## On the net spin moment per atom and work function of films that contain manganese

Calculations with LDA in SIESTA gave the net spin moment per atom and work function listed here for 14 films that contain manganese. All structures had first been relaxed with PBE.

| crystal | crystal structure | film | net moment per atom (μB) | work function (eV) |
|---|---|---|---|---|
| Nb5Mn3Fe2(010) | – | 11 Å, Fe at the surface | 0.4 | 4.21 |
| MnCoAs2(100) | Pmn2_1 | 3.4 Å | 0.5 | 5.04 |
| MnZn2Cu(110) | P4/mmm | 7.7 Å | 0.8 | 4.06 |
| MnZnPd4(010) | P2_1/m | 6.2 Å | 0.8 | 4.82 |
| MnPBr(100) | Pca2_1 | 11.7 Å | 0.8 | 6.17 |
| Mn2AlAs(100) | P2_1 | 14.1 Å | 1.0 | 4.31 |
| Mn2GaSi(100) | Pmn2_1 | 3.8 Å | 1.3 | 4.62 |
| MnCoSi(100) | Pnma | 5.7 Å | 1.3 | 3.94 |
| MnFeTe2(10-10) | P-3m1 | 7.2 Å | 1.3 | 4.68 |
| CaMn5S6(100) | C2/m | 16.6 Å | 1.9 | 4.74 |
| MnCrTe2(110) | P4/mmm | 8.6 Å | 2.2 | 4.33 |
| MnFe2Co3(100) | – | 8 Å, Mn at the surface | 2.4 | 3.85 |
| Mn3Sn(0001) | P6_3/mmc | 4.3 Å | 2.4 | 4.45 |
| MnFe6Co(010) | – | 8 Å, Mn at the surface | 2.5 | 4.75 |

At the top of the range in work function stood MnPBr(100) with 6.17 eV, and at the bottom MnFe2Co3(100) with 3.85 eV. Across the table, the net spin moment per atom gave no clear indication of the work function.